# Table of shear modulus, minimum optical phonon frequency and maximum zone-centre phonon frequency without LO shift for crystals that contain sulfur

Calculations with Stillinger-Weber in LAMMPS 22 Jul 2025 gave the shear modulus, minimum optical phonon frequency and maximum zone-centre phonon frequency without LO shift listed here for 8 crystals that contain sulfur.

```
crystal	shear modulus (GPa)	min. optical phonon at Γ (cm⁻¹)	max. phonon at Γ, no LO shift (cm⁻¹)
ZnCd7Te4S4 (R3m)	25.2	23.9	433.86
Zn4Cd4Te5S3 (P3m1)	24.5	23.8	438.20
Cd2HgSeS2 (I-4m2)	31.9	77.1	358.42
Cd6SeS5 (P3m1)	39.6	42.5	378.67
Zn3CdS4 (P3m1)	31.5	58.2	460.42
Zn3Hg3Te5S (P3m1)	16.2	22.1	373.53
Hg5TeSe2S2 (R3m)	18.1	25.5	335.86
Zn5Cd5Se8S2 (Cm)	32.1	42.3	419.28
```

Of all entries, Cd6SeS5 has the highest shear modulus (39.6 GPa) and Zn3Hg3Te5S the lowest (16.2 GPa). Where the minimum optical phonon frequency is higher, the shear modulus is mostly higher too. Cd2HgSeS2 and Cd6SeS5 go against this tendency. The minimum optical phonon frequency of Cd2HgSeS2 is higher (77.1 cm⁻¹ against 42.5 cm⁻¹), yet its shear modulus is lower: 31.9 GPa against 39.6 GPa. Splitting the table gives a mean shear modulus of 21.0 GPa for the 4 crystals that contain tellurium and 33.8 GPa for all others.